Point defects in crystals that contain silicon, gap between filled and empty levels and maximum atomic spin moment

For 8 point defects in crystals that contain silicon, we calculated the gap between filled and empty levels and maximum atomic spin moment with r2SCAN, using VASP. The results are collected in the following table. For the geometry, we used structures that had already been relaxed with PBEsol.

```
crystal    crystal structure                                                defect  gap between filled and empty levels (eV)  max. spin moment of an atom (μB)
TiSiO4                 F-43m                          Ti vacancy, cell of 23 atoms                                      1.51                               0.7
SiO2                      P1                             P-doped, cell of 24 atoms                                      2.18                               0.4
Al2SiO5                 Pnma                            Sn-doped, cell of 32 atoms                                      0.81                               0.4
ScNbSi2O8              I-4m2     Nb-on-Si antisite (site 2 of 2), cell of 36 atoms                                      0.00                               0.3
SiGeSn2O8                 C2                            Al-doped, cell of 24 atoms                                      0.12                               0.2
Si3Ge3N8                 P-6                            In-doped, cell of 28 atoms                                      0.00                               0.2
Zn2SiO4                I-42d                            In-doped, cell of 28 atoms                                      0.00                               0.1
Si11Ge3                  R3m  Ge vacancy (next to 3 Ge and 1 Si), cell of 41 atoms                                      0.00                               0.0
```

Averaged over the 3 crystals that contain germanium, the gap between filled and empty levels is 0.04 eV. For the remaining crystals the mean is 0.90 eV. Crystals with a larger gap between filled and empty levels mostly have a larger maximum atomic spin moment as well. An exception: Al-doped SiGeSn2O8 has a gap between filled and empty levels of 0.12 eV and the Nb-on-Si antisite in ScNbSi2O8 one of 0.00 eV, so the gap between filled and empty levels of Al-doped SiGeSn2O8 is larger. Even so, the maximum atomic spin moment of Al-doped SiGeSn2O8 (0.2 μB) is smaller than that of the Nb-on-Si antisite in ScNbSi2O8 (0.3 μB).